Effective electron mass and band gap across crystals that contain oxygen

The table lists the effective electron mass and band gap of 15 crystals that contain oxygen, calculated with PBE in GPAW 26.7.0.

```
crystal            structure  electron mass (mₑ)  band gap (eV)
Mg2ZnCd3O6              C2/m                 0.2          0.625
PbZrO3      cubic perovskite                 0.3          2.339
Al4SiO8                 C2/m                 0.4          4.516
SrZrSnPbO6               I-4                 0.4          3.306
Li8TeO3                Pm-3m                 0.5          1.704
Ca2ZrSnO6               I4/m                 0.5          4.065
BaO2                  I4/mmm                 0.6          2.249
CaO                rock salt                 0.6          3.693
LuTlO2                  R-3m                 0.6          1.045
SnSiO4                  F222                 0.6          2.524
Si2SnCO8                  C2                 0.7          2.961
Ba3Zr2SnO9             P-3m1                 0.8          3.856
BaTiO3                C222_1                 0.8          2.204
CaCdC2O6                 R-3                 0.8          3.425
Hg2B2O5                  P-1                 0.9          2.590
```

The effective electron mass and the band gap of these crystals do not appear to be related in any systematic way.